### Hafnium-doped crystals and their distance to the site's neighbours and change in volume per atom

We report the distance to the site's neighbours and change in volume per atom of 16 hafnium-doped crystals. The values were obtained from MACE-MPA-0+D3(BJ) calculations in MACE.

```
crystal	crystal structure	defect	mean distance to neighbours (Å)	change in volume (%)
Ga4In2AsP5	Cm	Hf-doped, cell of 24 atoms	2.4911	-0.817
BaZrO3	cubic perovskite	Hf-doped, cell of 35 atoms	2.0918	-0.511
Sc2Si2O7	C2/m	Hf-doped, cell of 33 atoms	2.0879	-0.248
ZrSn2Se2S4	P3m1	Hf-doped, cell of 36 atoms	2.6004	-0.151
SnS2	CdI2 type	Hf-doped, cell of 27 atoms	2.5503	-0.098
TaNbN2	Cm	Hf-doped, cell of 32 atoms	2.2201	0.639
Nb2AsP	Pc	Hf-doped, cell of 32 atoms	2.5838	0.714
ScAgP2S6	P-31c	Hf-doped, cell of 40 atoms	2.5530	0.973
Ti4Pt4SiGe3	Amm2	Hf-doped, cell of 24 atoms	2.6163	1.274
KNbCl6	P2_1	Hf-doped, cell of 32 atoms	2.4483	1.442
MoSe2	P6_3/mmc	Hf-doped, cell of 24 atoms	2.5983	1.597
ScVO4	I4_1/amd	Hf-doped, cell of 48 atoms	1.9422	1.609
Ba2ZrTiO6	Fm-3m	Hf-doped, cell of 40 atoms	2.0631	1.800
SbAs3Te3Se3	P1	Hf-doped, cell of 30 atoms	2.7910	2.038
YVO4	I4_1/amd	Hf-doped, cell of 36 atoms	1.9371	2.168
Ga2O3	C2/m	Hf-doped, cell of 30 atoms	2.0864	2.555
```

The change in volume per atom is largest for Hf-doped Ga2O3 and smallest for Hf-doped Ga4In2AsP5. For these crystals, knowing the distance to the site's neighbours says little about the change in volume per atom. A similar distance to the site's neighbours does not guarantee a similar change in volume per atom. Hf-doped BaZrO3 and Hf-doped Ba2ZrTiO6 have a distance to the site's neighbours of 2.0918 Å and 2.0631 Å but a change in volume per atom of −0.511 % and 1.800 %.